**Films with (010) faces that contain bismuth and their surface energy and band gap**

The following table gives the surface energy and band gap for 8 films with (010) faces that contain bismuth. Every entry is the result of a PBE calculation performed with SIESTA.

```
crystal	crystal structure	film	surface energy (J/m²)	band gap (eV)
Bi2Sb2Te3Se3(010)	Cm	4.2 Å	0.20	1.52
BiSeI(010)	Pnma	4.2 Å	0.18	2.06
BaSrBi(010)	Imm2	8.0 Å	0.59	0.00
BiSb3Te4Se2(010)	Cm	4.2 Å	0.19	1.49
Sc2BiN3(010)	Immm	9.6 Å	0.45	1.44
In2Ni3Bi2(010)	C2/m	10.4 Å	0.97	0.00
Ge2BiSbTe5(010)	Cm	12.3 Å	0.15	0.68
BaLaBi(010)	Imm2	7.8 Å	0.59	0.00
```

I have separated the 3 crystals that contain selenium from the rest. Their mean band gap is 1.69 eV, against 0.42 eV for the others. A higher surface energy goes, in most cases, with a smaller band gap. A counterexample: Bi2Sb2Te3Se3(010) (surface energy 0.20 J/m², band gap 1.52 eV) and Ge2BiSbTe5(010) (surface energy 0.15 J/m², band gap 0.68 eV). The surface energy of Bi2Sb2Te3Se3(010) is higher, yet its band gap is larger.